**A table of transverse speed of sound, density and shear modulus for crystals of space group P4/mmm**

The table below lists the transverse speed of sound, density and shear modulus of 15 crystals of space group P4/mmm, all calculated with PBEsol in Quantum ESPRESSO.

| crystal | transverse speed of sound (km/s) | density (g/cm³) | shear modulus (GPa) |
|---|---|---|---|
| WMo3 | 3.239 | 12.734 | 133.6 |
| AgRu | 2.312 | 11.601 | 62.0 |
| Zr2TiTaN4 | 4.365 | 8.921 | 170.0 |
| HfTiH4 | 2.075 | 8.228 | 35.4 |
| ZrMoCN | 4.694 | 8.018 | 176.6 |
| Ti2CuRu | 2.975 | 7.707 | 68.2 |
| SrPbSe2 | 2.034 | 6.453 | 26.7 |
| BaPbF4 | 1.959 | 6.378 | 24.5 |
| ScAlIn2 | 2.514 | 6.197 | 39.2 |
| YSc2InN4 | 4.709 | 5.853 | 130.0 |
| LaScAs2 | 2.842 | 5.624 | 45.4 |
| Ba2TeS | 2.093 | 4.834 | 21.2 |
| Mg4SiPb | 2.827 | 3.890 | 31.1 |
| Ca2TeS | 2.915 | 3.685 | 31.3 |
| KNaCl2 | 2.383 | 2.073 | 11.8 |

The density and the shear modulus broadly rise together: a higher density usually comes with a higher shear modulus. HfTiH4 and YSc2InN4 run against this tendency. Although the density of HfTiH4 is higher, 8.228 g/cm³ as against 5.853 g/cm³, its shear modulus (35.4 GPa) is lower than that of YSc2InN4 (130.0 GPa). The density is highest for WMo3 (12.734 g/cm³) and lowest for KNaCl2 (2.073 g/cm³).